The following table summarizes the formation energy and mean nearest-neighbour distance of 13 crystals of three elements, as calculated with UPET at the PET-OMat-S level.

```json
[
  {"crystal": "CeCuSb2", "structure": "P4/nmm", "formation energy (eV/atom)": -0.649, "mean nearest-neighbour distance (Å)": 2.927},
  {"crystal": "Nb2Pd3Se8", "structure": "Pbam", "formation energy (eV/atom)": -0.632, "mean nearest-neighbour distance (Å)": 2.495},
  {"crystal": "Ti3Rh2Mo", "structure": "P4/mmm", "formation energy (eV/atom)": -0.601, "mean nearest-neighbour distance (Å)": 2.680},
  {"crystal": "Ag2BrCl", "structure": "P3m1", "formation energy (eV/atom)": -0.529, "mean nearest-neighbour distance (Å)": 2.659},
  {"crystal": "Ti2AlGa", "structure": "P4/mmm", "formation energy (eV/atom)": -0.444, "mean nearest-neighbour distance (Å)": 2.812},
  {"crystal": "Co2SiGe", "structure": "P2_1/m", "formation energy (eV/atom)": -0.350, "mean nearest-neighbour distance (Å)": 2.305},
  {"crystal": "V3PtSi4", "structure": "Pm", "formation energy (eV/atom)": -0.325, "mean nearest-neighbour distance (Å)": 2.439},
  {"crystal": "MgCo6Ge6", "structure": "P6/mmm", "formation energy (eV/atom)": -0.222, "mean nearest-neighbour distance (Å)": 2.448},
  {"crystal": "AlCoNi6", "structure": "P4/mmm", "formation energy (eV/atom)": -0.202, "mean nearest-neighbour distance (Å)": 2.479},
  {"crystal": "Cu3PS3", "structure": "R3c", "formation energy (eV/atom)": -0.143, "mean nearest-neighbour distance (Å)": 2.213},
  {"crystal": "GaIn4Sb5", "structure": "Cm", "formation energy (eV/atom)": -0.112, "mean nearest-neighbour distance (Å)": 2.803},
  {"crystal": "TiAl4Cu", "structure": "P4/nmm", "formation energy (eV/atom)": 0.034, "mean nearest-neighbour distance (Å)": 2.590},
  {"crystal": "TaAgRu2", "structure": "Heusler", "formation energy (eV/atom)": 0.133, "mean nearest-neighbour distance (Å)": 2.731}
]
```

Of all entries, CeCuSb2 shows the largest mean nearest-neighbour distance (2.927 Å) and Cu3PS3 the smallest (2.213 Å). The mean nearest-neighbour distance does not vary in any systematic way with the formation energy for these crystals.